Density, Young's modulus, mean nearest-neighbour distance and elastic constant C12 of crystals of space group F-43m

For 15 crystals of space group F-43m we compute the density, Young's modulus, mean nearest-neighbour distance and elastic constant C12 with MACE-MPA-0+D3(BJ), using MACE, and collect the results in the table below.

```
crystal,density (g/cm³),Young's modulus (GPa),mean nearest-neighbour distance (Å),C12 (GPa)
BaTaSbO6,6.9,272.07,2.09,81.25
ZnIn4CdO8,6.7,130.29,2.14,114.34
Zn4SiSnO8,5.8,128.59,1.89,149.29
ZnAl4CdO8,4.9,203.65,1.94,159.10
Al5AgSe8,4.9,58.62,2.47,70.09
Mg4HfSiO8,4.8,187.77,1.88,115.42
Sc4ZnCdO8,4.6,157.30,2.08,130.70
MgAl4CdO8,4.4,198.16,1.94,159.96
MgZnAl4O8,4.0,260.97,1.93,161.32
ZnWO4,3.2,22.00,1.83,57.80
SnSiO4,2.6,68.57,1.67,95.21
SiGeO4,2.4,113.70,1.63,115.45
SiCO4,2.2,187.68,1.41,159.46
ZrSiO4,2.1,41.81,1.69,93.36
CaSO4,1.5,12.83,1.60,43.02
```

Among these crystals, BaTaSbO6 has the highest Young's modulus, 272.07 GPa, and CaSO4 the lowest, 12.83 GPa. Crystals with a higher elastic constant C12 mostly have a higher Young's modulus as well. One exception concerns Zn4SiSnO8 and BaTaSbO6: Zn4SiSnO8 has the higher elastic constant C12, 149.29 GPa compared with 81.25 GPa, but its Young's modulus, 128.59 GPa, is lower than the 272.07 GPa of BaTaSbO6. Averaged over the 3 crystals that contain magnesium, the Young's modulus is 215.63 GPa. For the rest of the table it is 116.43 GPa.